## Computed density and mean nearest-neighbour distance of crystals of space group Cmmm

The table below lists the density and mean nearest-neighbour distance of 10 crystals of space group Cmmm. All values were calculated with r2SCAN+rVV10 in the unnamed code. These calculations did not show whether all of these crystals can actually be made, and some of them exist only on paper.

| crystal | density (g/cm³) | mean nearest-neighbour distance (Å) |
|---|---|---|
| ZrSi3O8 | 4.68 | 1.808 |
| Nb2O5 | 4.59 | 1.930 |
| VSnO4 | 5.96 | 1.938 |
| ZrTi3O8 | 4.59 | 1.964 |
| SrCo2O3 | 5.47 | 1.972 |
| InMoO4 | 6.37 | 1.974 |
| YSc4GaN6 | 5.02 | 2.221 |
| Zr4C3O | 6.79 | 2.313 |
| Al6CoNi3Ru2 | 6.84 | 2.476 |
| Mn3Cd2Re3Ge4 | 9.80 | 2.574 |

Crystals with a larger mean nearest-neighbour distance tended to have a higher density as well. The trend was broken by YSc4GaN6 and VSnO4: although the mean nearest-neighbour distance of YSc4GaN6 (2.221 Å) was larger than that of VSnO4 (1.938 Å), its density (5.02 g/cm³) was lower than that of VSnO4 (5.96 g/cm³).